### Crystals of space group Fm-3m and their calculated density and volume per atom

For 11 crystals of space group Fm-3m, the density and volume per atom listed in the table are results of calculations carried out with the unnamed code at the PBE level. The mean atomic mass requires no calculation, since it is fixed by the formula of each crystal.

| crystal | density (g/cm³) | volume per atom (Å³) | mean atomic mass (u) |
|---|---|---|---|
| Sc3Cu | 4.0 | 20.55 | 50 |
| K3Pb | 2.9 | 46.22 | 81 |
| Zr2PdO6 | 6.7 | 10.59 | 43 |
| CsBa3 | 3.2 | 71.17 | 136 |
| LiY3 | 3.8 | 29.66 | 68 |
| Ti2OsC6 | 7.9 | 8.38 | 40 |
| Rh8H | 11.9 | 12.77 | 92 |
| NiSi2 | 4.7 | 13.45 | 38 |
| Mo3Si | 8.8 | 14.89 | 79 |
| PbO3 | 9.6 | 11.08 | 64 |
| Zr3W | 9.2 | 20.54 | 114 |

In most of these crystals a higher density is matched by a smaller volume per atom, although this holds as a tendency rather than a rule. One pair that goes against it is Rh8H and Ti2OsC6. Although Rh8H has the higher density, 11.9 g/cm³ compared with 7.9 g/cm³, its volume per atom of 12.77 Å³ is larger than the 8.38 Å³ of Ti2OsC6. The higher density of Rh8H compared with Ti2OsC6, despite its larger volume per atom, follows from its heavier atoms, whose mean mass is 92 u against 40 u. At one end of the range of volumes per atom stands CsBa3 with 71.17 Å³, at the other Ti2OsC6 with 8.38 Å³.

Volumes calculated with PBE are usually slightly larger than measured, so the resulting densities tend to be slightly too low.